Computed minimum direct gap and mean nearest-neighbour distance for crystals of space group P6_3/mmc

Calculations with MS2, carried out in GPAW, provided the minimum direct gap and mean nearest-neighbour distance of the 13 crystals of space group P6_3/mmc given in the table. Mean atomic masses were obtained from the chemical formulas rather than from the calculations.

```
crystal	minimum direct gap (eV)	mean atomic mass (u)	mean nearest-neighbour distance (Å)
CsCl	5.080	84.2	3.4129
RbCl	5.138	60.5	3.2401
RbF	5.287	52.2	2.7611
Li3Bi	1.020	57.4	2.7434
Li3Sb	2.204	35.6	2.6844
NaBeAs	1.963	35.6	2.5087
NaBeP	2.349	21.0	2.4264
Si	1.684	28.1	2.3501
LiGaC	1.681	29.6	2.2237
GaCuS2	0.926	49.3	2.2207
ScN	1.506	29.5	2.1461
GaCuO2	1.933	41.3	1.8955
LiBC	1.507	9.9	1.8418
```

The minimum direct gap ranges from 0.926 eV for GaCuS2 to 5.287 eV for RbF. Where the mean nearest-neighbour distance is larger, the minimum direct gap is mostly larger too.

One deviation from the trend is found when Li3Bi is compared with GaCuO2: with a larger mean nearest-neighbour distance (2.7434 Å against 1.8955 Å), Li3Bi nevertheless has a minimum direct gap that is smaller (1.020 eV against 1.933 eV). RbF and Li3Bi have nearly the same mean nearest-neighbour distance (2.7611 Å and 2.7434 Å), but their minimum direct gaps differ clearly (5.287 eV and 1.020 eV).